Listed here are 11 crystals that contain silicon together with their band gaps, as calculated in GPAW at the PBE+D3(BJ) level. All structures used here had previously been relaxed with PBEsol. The mean atomic mass given for each crystal follows from its formula alone.

| crystal | structure | band gap (eV) | mean atomic mass (u) |
|---|---|---|---|
| Li2BeSiO4 | C222_1 | 5.84 | 14 |
| Si3Ge3N8 | P-6 | 3.28 | 30 |
| ZnCdSi2O6 | R3 | 2.97 | 33 |
| Ga4SiSnO10 | Amm2 | 2.41 | 37 |
| SiGe3O8 | Cmmm | 2.03 | 31 |
| KAgSiO3 | C2/c | 1.65 | 37 |
| SiGeSn2O8 | I-4 | 1.49 | 39 |
| SiGe2Sn | R3m | 0.00 | 73 |
| SiGe8SnC2 | Cm | 0.00 | 63 |
| Si2GeC | P-4m2 | 0.00 | 35 |
| Ba3Si4 | P4_2/mnm | 0.00 | 75 |

Averaged over the 6 crystals that contain oxygen, the band gap is 2.73 eV, compared with 0.66 eV for the others. There is a broad tendency for the mean atomic mass to fall as the band gap rises, with some exceptions. Compare SiGeSn2O8 and Si2GeC: the band gap is larger for SiGeSn2O8 (1.49 eV as opposed to 0.00 eV), yet the mean atomic mass of SiGeSn2O8 is higher, at 39 u against 35 u.